### Mean nearest-neighbour distance, density of states near the Fermi level, maximum atomic spin moment and degree of spin polarisation near the Fermi level of crystals of space group P4/mmm

The table holds the mean nearest-neighbour distance, density of states near the Fermi level, maximum atomic spin moment and degree of spin polarisation near the Fermi level of 10 crystals of space group P4/mmm. All values are my own calculations with vdW-DF-C09, run in SIESTA 5.4.2.

| crystal | mean nearest-neighbour distance (Å) | DOS within 0.2 eV of the Fermi level (states/eV per atom) | max. spin moment of an atom (μB) | degree of spin polarisation (%) |
|---|---|---|---|---|
| SrFeCO2 | 2.060 | 0.4 | 1.9 | 4.3 |
| FePbCO2 | 2.076 | 0.4 | 1.9 | 35.8 |
| CrCdO2 | 2.077 | 0.6 | 3.0 | 78.4 |
| BaFeCO2 | 2.111 | 0.4 | 2.0 | 3.8 |
| Ba2ZrRuO6 | 2.192 | 0.5 | 0.2 | 3.4 |
| Ba2RuPbO6 | 2.203 | 0.2 | 1.7 | 25.8 |
| Fe3Co | 2.434 | 0.6 | 2.5 | 7.3 |
| CoPt | 2.628 | 1.1 | 1.8 | 62.4 |
| ZnNiPt2 | 2.634 | 1.0 | 0.2 | 0.6 |
| CoMo3 | 2.650 | 1.2 | 1.2 | 16.6 |

As a rule, a larger mean nearest-neighbour distance goes with a higher density of states near the Fermi level in this table. Ba2RuPbO6 does not fit this: its mean nearest-neighbour distance is larger than that of CrCdO2 (2.203 Å against 2.077 Å), yet its density of states near the Fermi level is lower (0.2 states/eV per atom against 0.6 states/eV per atom). For the 6 entries that contain oxygen, the mean density of states near the Fermi level comes to 0.4 states/eV per atom, compared with 1.0 states/eV per atom for all others.

Some of these crystals exist only on paper, and calculations like these do not show which of them can be made.